# Germanium vacancies: outward shift of the neighbours, maximum shift of a host atom and defect formation energy

Each of the 13 germanium vacancies in the table was calculated with LDA in GPAW 26.7.0, and the table gives the resulting outward shift of the neighbours, maximum shift of a host atom and defect formation energy.

| crystal | crystal structure | defect | mean outward shift of neighbours (Å) | max. shift of a host atom (Å) | defect formation energy (eV) |
|---|---|---|---|---|---|
| SiGe7 | R3 | Ge vacancy (site 2 of 3), cell of 31 atoms | -0.421 | 1.0 | 1.2 |
| V3Ge | Pm-3n | Ge vacancy, cell of 31 atoms | -0.006 | 0.0 | 3.4 |
| Si3Ge2C | P3m1 | Ge vacancy (site 2 of 2), cell of 23 atoms | -0.497 | 0.6 | 1.6 |
| GeO2 | P4_2/mnm | Ge vacancy, cell of 23 atoms | 0.059 | 0.1 | 6.3 |
| GeSn | P3m1 | Ge vacancy (site 3 of 4), cell of 31 atoms | -0.401 | 0.8 | 1.5 |
| Ge2TeS | Cm | Ge vacancy (site 1 of 2), cell of 35 atoms | 0.098 | 0.4 | 0.8 |
| Ge3C | P3m1 | Ge vacancy (next to 1 C), cell of 35 atoms | 0.036 | 0.5 | -0.6 |
| SiGe10Sn | Pm | Ge vacancy (site 10 of 10), cell of 23 atoms | -0.460 | 2.0 | 1.9 |
| Nb3Ge | Pm-3n | Ge vacancy, cell of 31 atoms | 0.013 | 0.0 | 3.3 |
| Ge4SN4O | Cm | Ge vacancy (4-fold site), cell of 29 atoms | -0.005 | 0.2 | 10.6 |
| Si2Ge | P3m1 | Ge vacancy (next to 4 Si), cell of 35 atoms | -0.618 | 2.4 | 2.0 |
| Si7Ge | R3m | Ge vacancy, cell of 31 atoms | -0.197 | 0.3 | 3.2 |
| Si5Ge3 | Amm2 | Ge vacancy (site 2 of 2), cell of 31 atoms | -0.609 | 2.1 | 2.7 |

As a rule, though not without exceptions, the maximum shift of a host atom is smaller for crystals whose outward shift of the neighbours is larger. The tendency does not hold for the Ge vacancy in Ge2TeS and the Ge vacancy in V3Ge. Although the outward shift of the neighbours of the Ge vacancy in Ge2TeS is larger (0.098 Å compared with -0.006 Å), its maximum shift of a host atom of 0.4 Å is larger than the 0.0 Å of the Ge vacancy in V3Ge. The 6 crystals that contain silicon have a mean maximum shift of a host atom of 1.4 Å, compared with 0.3 Å for the others.